# Table of change in volume per atom, distance to the site's neighbours and density of states near the Fermi level for point defects in crystals that contain carbon

We calculated the change in volume per atom, distance to the site's neighbours and density of states near the Fermi level of 8 point defects in crystals that contain carbon with PBEsol, using the unnamed code, and list them in the following table.

```
crystal	crystal structure	defect	change in volume (%)	mean distance to neighbours (Å)	DOS within 0.4 eV of the Fermi level (states/eV per atom)
GaMo2C	P6_3/mmc	V-doped, cell of 32 atoms	-0.712	2.015	0.590
Si3C	Imm2	B-doped, cell of 32 atoms	-2.756	1.779	0.148
Ge7SnC4	Cm	Sb-doped, cell of 36 atoms	2.779	2.485	0.118
Ga2Mo2C	P6_3/mmc	Ge-doped, cell of 40 atoms	0.148	2.856	0.412
Ti3Nb2CN4	Cm	25% Ta	-0.018	2.162	0.396
Zr3NbC2N2	R-3m	Ta-doped, cell of 32 atoms	-0.063	2.237	0.305
Si2Ge9C	P3m1	P-doped, cell of 36 atoms	-0.070	2.383	0.168
Zr2Ta5C7	C2/m	W-doped, cell of 28 atoms	-0.537	2.233	0.301
```

A larger distance to the site's neighbours mostly goes with a larger change in volume per atom, though not in every case. P-doped Si2Ge9C runs against this trend: its distance to the site's neighbours is larger than that of Ti3Nb2CN4 with 25% Ta (2.383 Å against 2.162 Å), yet its change in volume per atom is smaller (-0.070 % against -0.018 %). The distance to the site's neighbours is largest for Ge-doped Ga2Mo2C, at 2.856 Å, and smallest for B-doped Si3C, at 1.779 Å.